Defect formation energy and gap between filled and empty levels for a set of point defects in crystals that contain titanium

For 10 point defects in crystals that contain titanium, we calculated the defect formation energy and gap between filled and empty levels with LDA in CP2K, and the results are collected in the table below.

\begin{tabular}{lrrrr}
\hline
crystal & crystal structure & defect & defect formation energy (eV) & gap between filled and empty levels (eV) \\
\hline
Mg2TiGeO6 & R3 & Cu interstitial, cell of 41 atoms & 4.26 & 0.000 \\
TiO2 & Fd-3m & Ti vacancy, cell of 23 atoms & 8.53 & 0.000 \\
TiGe2SnO8 & Cmmm & O vacancy (next to 2 Ge and 1 Ti), cell of 23 atoms & 4.91 & 0.195 \\
TiSnSe2S2 & P3m1 & Se-on-Sn antisite, cell of 24 atoms & 1.31 & 0.000 \\
TiSn2Se6 & P-3m1 & Sn-on-Ti antisite, cell of 36 atoms & 2.52 & 0.000 \\
TiSnS4 & P3m1 & S-on-Sn antisite, cell of 24 atoms & 1.84 & 0.323 \\
TiSnSeS3 & P3m1 & S-on-Sn antisite, cell of 24 atoms & 1.46 & 0.044 \\
ZrTiO4 & Pmc2\_1 & O vacancy (next to 1 Ti and 2 Zr), cell of 23 atoms & 6.05 & 0.455 \\
TiCdSb2S6 & R3 & Sb vacancy (site 1 of 2), cell of 29 atoms & 2.56 & 0.000 \\
CaTi2PbO6 & P4mm & Pb-on-Ca antisite, cell of 40 atoms & 4.36 & 1.836 \\
\hline
\end{tabular}

No clear relation between defect formation energy and gap between filled and empty levels is apparent in this table. For the neutral defects studied, energies are given relative to the pure elements, with which atoms are exchanged.